We calculated the degree of spin polarisation near the Fermi level, formation energy and maximum atomic spin moment of 9 crystals that contain copper with PBEsol as implemented in VASP 6.6.1, and the table that follows reports the values obtained.

| crystal | structure | degree of spin polarisation (%) | formation energy (eV/atom) | max. spin moment of an atom (μB) |
|---|---|---|---|---|
| MnFeNi3Cu3 | P-4m2 | 62.2 | 0.0516 | 3.46 |
| Co7Cu | P4/mmm | 73.9 | 0.0699 | 1.65 |
| Co2Cu | P2/m | 71.5 | 0.1414 | 1.63 |
| Co2Ni3Cu2 | Cm | 68.5 | 0.0515 | 1.62 |
| CoCu3Ag | I4mm | 59.8 | 0.1542 | 1.57 |
| CoCuAgSn | R3m | 60.4 | 0.1525 | 1.38 |
| Ti4FeCuIr2 | R-3m | 31.1 | −0.6006 | 0.91 |
| CuRh2 | I4/mcm | 4.6 | 0.3182 | 0.67 |
| ZnCu2SnO4 | P-3m1 | 42.9 | −0.8842 | 0.17 |

On the whole, the maximum atomic spin moment is larger where the degree of spin polarisation near the Fermi level is higher, even if not every pair of crystals follows this pattern. Not all crystals follow the trend, as Co2Cu and MnFeNi3Cu3 show. The degree of spin polarisation near the Fermi level is higher for Co2Cu (71.5 % versus 62.2 %), but the maximum atomic spin moment of Co2Cu, 1.63 μB, is smaller than that of MnFeNi3Cu3, 3.46 μB. The mean degree of spin polarisation near the Fermi level amounts to 66.8 % among the 5 crystals that contain cobalt and to 35.2 % among the remaining ones. Within the table, Co7Cu has the highest degree of spin polarisation near the Fermi level, at 73.9 %, while CuRh2 has the lowest, at 4.6 %.